The following table collects the electron affinity, band gap and ionisation energy for 13 single layers that contain chlorine. Every entry comes from a calculation with r2SCAN in GPAW. Keep in mind that the geometries come from an earlier relaxation with PBEsol.

```
crystal	electron affinity (eV)	band gap (eV)	ionisation energy (eV)
YClO	1.9	5.7	7.6
MgCdCl4	3.3	5.0	8.3
CaCdCl4	3.5	4.9	8.4
ZnSiCl6	3.5	4.4	7.9
ZnSnCl6	4.6	3.6	8.3
CdHgCl4	4.6	3.4	8.0
BiClO	4.4	3.2	7.6
ZnGeCl6	5.0	3.1	8.0
CrCl3	4.6	2.6	7.3
ZnPbCl6	6.2	2.1	8.3
TiCdBr3Cl3	5.6	2.0	7.6
GaClO	6.7	1.8	8.4
ZrHfP2ICl	4.4	1.4	5.8
```

- In most rows, the electron affinity is smaller when the band gap is larger. This is a tendency rather than a strict rule.
- An exception appears with ZnGeCl6 and ZrHfP2ICl. Although ZnGeCl6 has the larger band gap (3.1 eV against 1.4 eV), its electron affinity of 5.0 eV is larger than the 4.4 eV of ZrHfP2ICl.
- Reading down the band gap column, YClO has the largest value at 5.7 eV, and ZrHfP2ICl has the smallest at 1.4 eV.